Crystals that contain zirconium: calculated mean nearest-neighbour distance, density and formation energy

Table 1 gives calculated values of mean nearest-neighbour distance, density and formation energy for 13 crystals that contain zirconium. The calculations used r2SCAN and were run in VASP. Unlike the other columns, the mean atomic mass comes from the formula alone.

\begin{tabular}{lrrrr}
\hline
crystal & mean nearest-neighbour distance (Å) & mean atomic mass (u) & density (g/cm³) & formation energy (eV/atom) \\
\hline
Zr5Hf5Pt6 (Amm2) & 2.771 & 157 & 13.4 & -0.933 \\
ZrRu2Sn (Heusler) & 2.788 & 103 & 10.3 & -0.661 \\
ZrHfSe4 (P2\_1/m) & 2.696 & 98 & 6.9 & -1.473 \\
ZrHfMo2Si2 (Pmc2\_1) & 2.588 & 86 & 8.6 & -0.753 \\
ZrTa3C4 (Pmmm) & 2.242 & 85 & 12.3 & -0.826 \\
ZrTiGe (R3m) & 2.562 & 71 & 5.8 & -0.285 \\
Zr3HfSe2S6 (C2) & 2.529 & 67 & 4.5 & -1.628 \\
ZrW3O8 (P1) & 2.033 & 64 & 10.0 & -2.219 \\
Zr2TiMoN2 (Amm2) & 2.117 & 59 & 7.0 & -1.183 \\
Zr2HfSiO8 (C222) & 1.913 & 43 & 5.7 & -3.463 \\
BaZrB2O6 (R-3) & 1.590 & 35 & 4.3 & -3.206 \\
ZrSiGeO6 (P2) & 1.693 & 32 & 2.9 & -2.735 \\
ZrSi2N4 (P2\_1/m) & 1.778 & 29 & 3.9 & -1.324 \\
\hline
\end{tabular}

Zr5Hf5Pt6 shows the highest density in the table, with 13.4 g/cm³. ZrSiGeO6 lies at the other end, with 2.9 g/cm³. Where the density is higher, the mean atomic mass is usually higher as well.

A counterexample is found in ZrW3O8 and ZrHfSe4. With 10.0 g/cm³ against 6.9 g/cm³, ZrW3O8 has the higher density. With 64 u against 98 u, its mean atomic mass is still lower than that of ZrHfSe4. Although the atoms of ZrHfSe4 are heavier than those of ZrW3O8, ZrHfSe4 is less dense. The reason is its volume per atom of 23.35 Å³, compared with 10.63 Å³. Density is mean atomic mass divided by this volume. Crystals that contain silicon number 4 in this table. Their mean density is 5.3 g/cm³, compared with 8.3 g/cm³ for the others.